# Young's modulus, longitudinal speed of sound and volume per atom for a set of crystals of three elements

The table lists the Young's modulus, longitudinal speed of sound and volume per atom of 12 crystals of three elements, as calculated with MACE-MPA-0 in MACE 0.3.16.

```
crystal            Young's modulus (GPa)  longitudinal speed of sound (km/s)  volume per atom (Å³)
Sc6InN7 (R-3m)                     328.6                                 8.7                11.726
TaCo6Mo (P4/mmm)                   309.8                                 6.0                11.893
Zr3Ta4C7 (R3m)                     518.0                                 7.5                11.920
Co2NiPd (P-6m2)                    244.4                                 5.9                12.279
HfIn3N4 (Pm-3m)                    182.9                                 5.2                12.907
Ti3V5Cr16 (P-43m)                  179.9                                 6.5                12.956
In2CuO4 (spinel)                   109.9                                 5.1                13.199
HfTaC (P3m1)                       198.2                                 4.5                14.958
NaW2S4 (P2/m)                       75.6                                 3.6                19.081
HfGeO4 (Fmmm)                       32.6                                 5.3                26.522
Cs4SnO4 (C2/c)                      21.4                                 2.8                27.368
Mg4TeSe3 (R3m)                      44.8                                 4.5                28.791
```

A larger volume per atom is in general accompanied by a lower Young's modulus. An exception is formed by HfTaC and Ti3V5Cr16: HfTaC has the larger volume per atom (14.958 Å³ against 12.956 Å³), yet its Young's modulus is higher (198.2 GPa against 179.9 GPa). TaCo6Mo and Zr3Ta4C7 are nearly alike in volume per atom (11.893 Å³ and 11.920 Å³) yet differ clearly in Young's modulus (309.8 GPa and 518.0 GPa).